This table gives 8 crystals of space group C2/m with their mean nearest-neighbour distance and formation energy, calculated in SIESTA with LDA. Mean atomic mass is not a calculated result. It follows from the formula.

```
crystal,mean nearest-neighbour distance (Å),formation energy (eV/atom),mean atomic mass (u)
Hf2TaWC4,2.21,-0.76,96.23
Sn4TeSeS2,2.91,-0.52,93.19
FeCoPt,2.52,-0.01,103.29
ZnGeO3,1.88,-1.85,37.20
HfV3O8,1.91,-3.16,38.28
Hf3GeO8,1.97,-3.42,61.34
YSc2AlN4,2.18,-2.16,32.73
FeHgPd2O4,1.93,-0.87,66.66
```

On the whole, mean nearest-neighbour distance follows mean atomic mass: the higher the mean atomic mass, the larger the mean nearest-neighbour distance, with exceptions. Compare HfV3O8 and YSc2AlN4. HfV3O8 has a higher mean atomic mass (38.28 u vs 32.73 u), but its mean nearest-neighbour distance is smaller: 1.91 Å vs 2.18 Å. Of all entries, Sn4TeSeS2 has the largest mean nearest-neighbour distance, 2.91 Å, and ZnGeO3 the smallest mean nearest-neighbour distance, 1.88 Å.

Whether each crystal can be made is not shown by calculations of this kind, and some are known only on paper.